The table lists 18 films that contain phosphorus with their mean nearest-neighbour distance and surface energy, all calculated with CHGNet 0.3.0 in the chgnet package.

| crystal | crystal structure | film | mean nearest-neighbour distance (Å) | surface energy (J/m²) |
|---|---|---|---|---|
| Nb2AsP(010) | Imm2 | 6.8 Å | 2.545 | 1.410 |
| Zr2CoP(010) | P2_1/m | 7.3 Å | 2.422 | 1.249 |
| MnP(100) | Pnma | 10.3 Å | 2.273 | 1.236 |
| NbMnP(010) | Pnma | 7.2 Å | 2.340 | 1.171 |
| MoP(11-20) | WC type | 6.4 Å | 2.433 | 1.159 |
| NbPS(001) | Immm | 12.0 Å | 2.492 | 0.961 |
| CaCo2P2(100) | I4/mmm | 3.8 Å | 2.301 | 0.943 |
| CeRuPO(100) | P4/nmm | 6.0 Å | 2.278 | 0.892 |
| WP2(110) | C2/m | 11.6 Å | 2.359 | 0.598 |
| Al2GaB3P3N3(10-10) | P31m | 9.6 Å | 1.738 | 0.524 |
| RuP2(010) | Pnnm | 11.7 Å | 2.233 | 0.516 |
| GdP(001) | rock salt | 17.0 Å | 2.834 | 0.500 |
| GaAlP2(11-20) | P3m1 | 11.5 Å | 2.356 | 0.441 |
| Al2BAsP2(100) | Imm2 | 9.2 Å | 2.112 | 0.378 |
| Ba3P4(010) | Fdd2 | 4.6 Å | 2.619 | 0.228 |
| AlIn2SbP2(010) | Imm2 | 10.7 Å | 2.500 | 0.227 |
| Mg4PBr5(10-10) | P-62m | 13.6 Å | 2.587 | 0.067 |
| GaP(001) | rock salt | 12.7 Å | 2.488 | 0.042 |

Sorted by surface energy, the crystals show no clear pattern in their mean nearest-neighbour distances. The surface energy is highest for Nb2AsP(010) (1.410 J/m²) and lowest for GaP(001) (0.042 J/m²). The 3 crystals that contain niobium have a mean surface energy of 1.181 J/m², the others one of 0.600 J/m². With a surface energy of 0.524 J/m² for Al2GaB3P3N3(10-10) and 0.516 J/m² for RuP2(010), the two are close in surface energy. Their mean nearest-neighbour distances, 1.738 Å and 2.233 Å, are not.